Minimum direct gap, mean nearest-neighbour distance and density of crystals of three elements

CP2K calculations with LDA give the minimum direct gap, mean nearest-neighbour distance and density listed here for 9 crystals of three elements. The atomic mass column is taken from the chemical formula alone.

\begin{tabular}{lrrrr}
\hline
crystal & minimum direct gap (eV) & mean atomic mass (u) & mean nearest-neighbour distance (Å) & density (g/cm³) \\
\hline
ZrSi3O8 (Fmm2) & 5.004 & 25.3 & 1.631 & 2.09 \\
AlPS4 (P-42c) & 2.606 & 31.0 & 2.087 & 2.30 \\
ScGaO3 (Cm) & 2.943 & 32.5 & 1.931 & 4.97 \\
Si4PbC5 (I-4) & 2.360 & 38.0 & 1.902 & 5.65 \\
Mg2TeS (P3m1) & 1.250 & 52.1 & 2.529 & 3.16 \\
MgCd2S3 (Imm2) & 1.503 & 57.6 & 2.465 & 4.03 \\
ZnSnP2 (I-42d) & 0.987 & 61.5 & 2.380 & 4.72 \\
In6AsP5 (P-4m2) & 0.329 & 76.6 & 2.539 & 5.02 \\
Cd4Te3Se (Pmm2) & 0.451 & 113.9 & 2.708 & 5.92 \\
\hline
\end{tabular}

The minimum direct gap and the mean nearest-neighbour distance tend to move in opposite directions: a larger minimum direct gap mostly comes with a smaller mean nearest-neighbour distance. AlPS4 does not fit this trend. Its minimum direct gap is larger than that of Si4PbC5 (2.606 eV against 2.360 eV), yet its mean nearest-neighbour distance is larger (2.087 Å against 1.902 Å).